For 16 crystals of space group Pmn2_1, the minimum optical phonon frequency, volume per atom and bulk modulus were calculated with PBE, using the unnamed plane-wave code, and are listed in the table.

| crystal | min. optical phonon at Γ (cm⁻¹) | volume per atom (Å³) | bulk modulus (GPa) |
|---|---|---|---|
| HgCdTe2 | 21 | 36.6 | 34 |
| HgCdSe2 | 22 | 30.2 | 43 |
| CdHgS2 | 25 | 26.4 | 52 |
| GaAlAs2 | 73 | 23.6 | 64 |
| MgAu2SiS4 | 23 | 23.4 | 12 |
| CuInS2 | 54 | 22.0 | 60 |
| Li2MgSiS4 | 83 | 20.5 | 41 |
| HfTiNi2Sn2 | 81 | 18.4 | 125 |
| FeTeS | 121 | 17.4 | 114 |
| ZrTiSi2 | 155 | 16.4 | 143 |
| OsAsP | 136 | 16.1 | 185 |
| PbSO4 | 33 | 15.8 | 31 |
| Ti2NiIrGe2 | 66 | 14.9 | 171 |
| TiWO5 | 24 | 13.5 | 126 |
| NiRu5 | 79 | 13.4 | 290 |
| ZrHfCN | 116 | 12.4 | 234 |

Crystals with a higher bulk modulus tend to have a smaller volume per atom. Compare GaAlAs2 with PbSO4: the bulk modulus is 64 GPa for GaAlAs2 and 31 GPa for PbSO4, so GaAlAs2 has the higher bulk modulus. Its volume per atom, however, is larger, 23.6 Å³ against 15.8 Å³. The volume per atom ranges from 12.4 Å³ for ZrHfCN to 36.6 Å³ for HgCdTe2. On average, the volume per atom is 31.1 Å³ for the 3 crystals that contain cadmium, and 17.5 Å³ for the rest.